## The band gap and ionisation energy of films with (110) faces that contain silicon

The table lists the band gap and ionisation energy of 9 films with (110) faces that contain silicon. All values were calculated with LDA in CP2K. Before these calculations, the structures had been relaxed with PBEsol.

```
crystal         crystal structure                    film  band gap (eV)  ionisation energy (eV)
SiGe(110)             zinc blende         9.8 Å, H-capped          1.092                     4.3
Si(110)                      Ia-3         7.0 Å, H-capped          1.072                     4.7
Si4SbN3O2(110)                  –  9 Å, Sb at the surface          0.624                     5.1
Si4AsN3O2(110)                  –  9 Å, As at the surface          0.829                     5.5
MgSiP2(110)                 I-42d                  12.2 Å          1.143                     5.7
Si4PN3O2(110)                   –   9 Å, P at the surface          1.827                     5.9
Si2N2O(110)                     –   9 Å, N at the surface          3.839                     7.2
Sc2Si2O7(110)                C2/m                  15.2 Å          3.978                     7.6
SnSiO4(110)                C222_1                  15.3 Å          2.463                     8.8
```

At the top of the range in band gap stands Sc2Si2O7(110), with 3.978 eV. At the bottom stands Si4SbN3O2(110), with 0.624 eV. On the whole, the ionisation energy is higher in crystals whose band gap is larger. The trend is not without exceptions. One exception is SiGe(110) compared with Si4SbN3O2(110): SiGe(110) has the larger band gap of the two (1.092 eV against 0.624 eV), yet its ionisation energy is lower (4.3 eV against 5.1 eV). The crystals that contain oxygen number 6. A mean band gap of 2.260 eV is found for them, against 1.102 eV for the rest.